Calculated minimum direct gap and formation energy of crystals of space group Cm

For 8 crystals of space group Cm, the minimum direct gap and formation energy were computed with PBEsol in Quantum ESPRESSO 7.5, and the results appear in the table. Unlike the other columns, the mean atomic mass required no calculation beyond the formula.

```
crystal     minimum direct gap (eV)  mean atomic mass (u)  formation energy (eV/atom)
In7AsP6                       0.385                    76                     −0.2052
Al7BN8                        4.041                    19                     −1.3735
Mg2GeSe2O2                    0.703                    44                     −1.4310
Al4GaB3As8                    0.446                    51                     −0.0738
GaAlSb2                       0.351                    85                     −0.1118
Cs6ZnSnSe6                    1.496                   104                     −1.0305
Sc2AlN3                       2.162                    26                     −1.6786
Al2Ga3AsP4                    1.749                    46                     −0.4515
```

Broadly, the crystals with the higher formation energies were those with the smaller minimum direct gaps. A counterexample came from Al2Ga3AsP4 and Mg2GeSe2O2: with −0.4515 eV/atom the formation energy of Al2Ga3AsP4 was higher than the −1.4310 eV/atom of Mg2GeSe2O2, but its minimum direct gap of 1.749 eV was larger than 0.703 eV. The highest formation energy belonged to Al4GaB3As8 (−0.0738 eV/atom), the lowest to Sc2AlN3 (−1.6786 eV/atom). The mean formation energy was −0.2124 eV/atom for the 3 crystals that contain gallium and −1.1438 eV/atom for the remainder.